### Films that contain arsenic: electron affinity and band gap

Calculations with PBE in Quantum ESPRESSO 7.5 give the electron affinity and band gap of 12 films that contain arsenic, collected in the table below. Before these calculations, the crystal structures had been relaxed with PBEsol.

```
crystal          crystal structure                     film  electron affinity (eV)  band gap (eV)
B6As(10-11)                   R-3m                    9.7 Å                     5.2           0.20
B3BiSbAs(11-20)               P3m1                    7.3 Å                     4.4           0.21
BAs(110)                         –  14 Å, As at the surface                     4.8           0.32
Al3BiAs2(100)                I-4m2                    8.3 Å                     4.2           0.40
Al2SbAs(11-20)                 R3m                   12.6 Å                     4.3           0.68
Al5Sb3As2(100)               I-4m2                    8.5 Å                     4.2           0.70
GaInSbAs(11-20)                R3m                    8.6 Å                     3.9           0.80
ZnSnAs2(110)                 I-42d                    4.1 Å                     4.2           0.89
Na2Mg2SbAs(110)               Pmma                    9.0 Å                     3.1           0.91
In5As2P3(100)                I-4m2                    8.4 Å                     4.0           1.07
Al3Ga2AsP4(010)                 Cm                    7.8 Å                     4.3           1.25
GaAs(110)              zinc blende                    4.0 Å                     3.7           1.52
```

By and large, the larger the band gap, the smaller the electron affinity. Al3Ga2AsP4(010) and GaInSbAs(11-20) go against this tendency. Al3Ga2AsP4(010) has the larger band gap (1.25 eV against 0.80 eV), yet its electron affinity is larger than that of GaInSbAs(11-20): 4.3 eV compared with 3.9 eV. Split the table in two. The 3 crystals that contain boron average 4.8 eV in electron affinity, the remainder 4.0 eV.